Table of change in volume per atom, distance to the site's neighbours and density of states near the Fermi level for point defects in crystals that contain oxygen

Below are 16 point defects in crystals that contain oxygen. For each, the change in volume per atom, distance to the site's neighbours and density of states near the Fermi level were calculated. The calculations used PBE in VASP.

| crystal | crystal structure | defect | change in volume (%) | mean distance to neighbours (Å) | DOS within 0.4 eV of the Fermi level (states/eV per atom) |
|---|---|---|---|---|---|
| CuO | P4_2/mmc | 25% Cl, +1% biaxial strain in the (001) plane | 10.26 | 2.246 | 0.615 |
| SrCuO2 | Cmcm | 12.5% P | 3.34 | 2.209 | 0.260 |
| InCu3O2 | R-3m | P-doped, cell of 24 atoms | 3.07 | 2.173 | 0.148 |
| Zr3O | R-3c | P-doped, cell of 32 atoms | 2.82 | 2.481 | 0.675 |
| IrRu3O8 | Pmmm | Sb-doped, cell of 24 atoms | 2.17 | 2.023 | 0.568 |
| BaAl5O9 | P6_3/mmc | C-doped, cell of 30 atoms | 1.74 | 1.972 | 0.384 |
| Ti2O3 | R-3c | 6.25% Zr | 1.57 | 2.128 | 0.512 |
| ReWO6 | P4/mmm | Cl-doped, cell of 32 atoms | 1.41 | 2.382 | 0.221 |
| Ba2CaOsO6 | Fm-3m | 8.33% N | 0.60 | 1.749 | 0.303 |
| HfIrRu2O8 | P2/m | 6.25% N | 0.11 | 1.930 | 0.563 |
| KIr4O8 | I4/m | 12.5% F | -0.01 | 2.293 | 0.464 |
| Ir3WO8 | Cmmm | N-doped, cell of 24 atoms | -0.02 | 1.929 | 0.395 |
| CuBiTeO | P4/nmm | Ni-doped, cell of 32 atoms | -0.22 | 2.726 | 0.235 |
| TiCrO4 | Cmmm | Mn-doped, cell of 24 atoms | -0.39 | 1.916 | 0.258 |
| Cu2SeO | P-4m2 | 25% H, −1.6% biaxial strain in the (001) plane | -0.46 | 1.834 | 0.423 |
| ZrHfNb2O8 | P-4m2 | 12.5% H | -2.17 | 2.042 | 0.505 |

The density of states near the Fermi level is highest for P-doped Zr3O and lowest for P-doped InCu3O2. The values are 0.675 states/eV per atom and 0.148 states/eV per atom. The density of states near the Fermi level and the change in volume per atom are not clearly related here.